# Computed net spin moment per atom and volume per atom for a set of crystals with the rock-salt structure

Listed below are 7 crystals with the rock-salt structure, each with its net spin moment per atom and volume per atom as calculated with r2SCAN in the unnamed code.

\begin{tabular}{lrr}
\hline
crystal & net moment per atom (μB) & volume per atom (Å³) \\
\hline
CoH & 0.7 & 6.3 \\
MnSe & 0.0 & 19.9 \\
NdS & 1.8 & 24.1 \\
CrN & 1.5 & 9.2 \\
NiO & 1.0 & 9.2 \\
NdTe & 1.8 & 33.3 \\
NdSe & 1.8 & 27.2 \\
\hline
\end{tabular}

On average, the net spin moment per atom is 1.8 μB for the 3 crystals that contain neodymium, against 0.8 μB for the rest. Broadly, the net spin moment per atom and the volume per atom move in the same direction: the larger the one, the larger the other, with some exceptions. An exception appears with CrN and MnSe. Although CrN has the larger net spin moment per atom (1.5 μB against 0.0 μB), its volume per atom of 9.2 Å³ is smaller than the 19.9 Å³ of MnSe.